A look at distance to the site's neighbours and substitution energy in antimony-doped crystals

For 8 antimony-doped crystals, the distance to the site's neighbours and substitution energy listed here come from calculations with PET-MAD-S 1.6, carried out in UPET.

```
crystal   crystal structure                      defect  mean distance to neighbours (Å)  substitution energy (eV)
TiSiC2               P6_3mc  Sb-doped, cell of 32 atoms                            2.112                       2.4
FeSi              CsCl type  Sb-doped, cell of 32 atoms                            2.454                       3.7
Si                  diamond  Sb-doped, cell of 54 atoms                            2.556                       0.6
SiGe2Sn                 R3m  Sb-doped, cell of 32 atoms                            2.679                       0.3
CaSi                   Cmcm  Sb-doped, cell of 32 atoms                            2.686                      -0.4
ZnHg3Te4              P-43m  Sb-doped, cell of 32 atoms                            2.686                       1.0
Cs2TeI6               Fm-3m  Sb-doped, cell of 36 atoms                            3.003                      -0.5
Li7Pb2                 Cmmm  Sb-doped, cell of 36 atoms                            3.098                      -1.3
```

In most cases, the crystals with the higher substitution energy turn out to be the ones with the smaller distance to the site's neighbours. The trend does not always hold. Sb-doped ZnHg3Te4 has a higher substitution energy than Sb-doped SiGe2Sn (1.0 eV against 0.3 eV), yet its distance to the site's neighbours is larger: 2.686 Å compared with 2.679 Å. At one end of the range stands Sb-doped Li7Pb2, whose distance to the site's neighbours of 3.098 Å is the largest here. At the other end is Sb-doped TiSiC2, with 2.112 Å.

These are neutral defects, and their energies are measured against the pure elements with which atoms are exchanged.